**A look at density and lattice parameter a in crystals with the zinc-blende structure**

For 6 crystals with the zinc-blende structure, we calculated the density and lattice parameter a with PBE+MBD, using VASP, and gathered the results in the table. The mean atomic mass is not a calculated result. It follows directly from each crystal's formula.

| crystal | density (g/cm³) | a (Å) | mean atomic mass (u) |
|---|---|---|---|
| HgTe | 7.60 | 6.59 | 164 |
| HgSe | 7.73 | 6.22 | 140 |
| HgS | 7.33 | 5.95 | 116 |
| InAs | 5.48 | 6.13 | 95 |
| BeTe | 5.12 | 5.62 | 68 |
| BN | 3.52 | 3.60 | 12 |

Of all the crystals here, HgTe has the largest lattice parameter a (6.59 Å) and BN the smallest (3.60 Å). Look down the table and a trend appears: crystals whose lattice parameter a is larger usually have a mean atomic mass that is higher. Compare InAs with HgS. InAs has a larger lattice parameter a, 6.13 Å against 5.95 Å, and still its mean atomic mass, at 95 u, is lower than that of HgS, at 116 u. The series HgS 5.95 Å, HgSe 6.22 Å, HgTe 6.59 Å changes just one element, moving down a group, and the lattice parameter a increases at every step. Averaged over the 3 crystals that contain mercury, the lattice parameter a is 6.25 Å. Averaged over all the others, it is 5.12 Å.